### Computed values for crystals that contain silicon: density and volume per atom

For 10 crystals that contain silicon I computed the density and volume per atom with GFN1-xTB. The calculations were carried out in tblite, and the table summarizes the results. A note on the mass column. No calculation is needed for it. It comes from the chemical formula alone.

```
crystal           mean atomic mass (u)  density (g/cm³)  volume per atom (Å³)
Si2Ge3Sn5 (R3m)                  86.76              5.1                28.189
Co3PdSi4 (Pm)                    49.44              6.2                13.207
Si7GeSn2 (Cm)                    50.66              3.5                23.805
TaSi4C5 (P3m1)                   35.33              5.0                11.801
Si4GeSn (Cm)                     50.61              3.3                25.690
Co3NiSi4 (P2_1)                  43.48              6.1                11.744
Si2Ge5Sn2Pb (C2)                 86.39              5.4                26.448
SiSn3 (R3m)                      96.05              5.2                30.672
SiC (Amm2)                       20.05              2.9                11.438
Si5Sn7 (Cm)                      80.95              4.8                28.105
```

Start with the extremes. SiSn3 has the largest volume per atom in the table, at 30.672 Å³. SiC has the smallest, at 11.438 Å³. Now compare mean atomic mass and volume per atom. Crystals with a higher mean atomic mass mostly have a larger volume per atom as well. This is a tendency, not a strict rule. Not every pair follows the trend. For Si7GeSn2 the mean atomic mass is 50.66 u and the volume per atom is 23.805 Å³. For Si4GeSn they are 50.61 u and 25.690 Å³. So Si7GeSn2 has the higher mean atomic mass, but its volume per atom is smaller.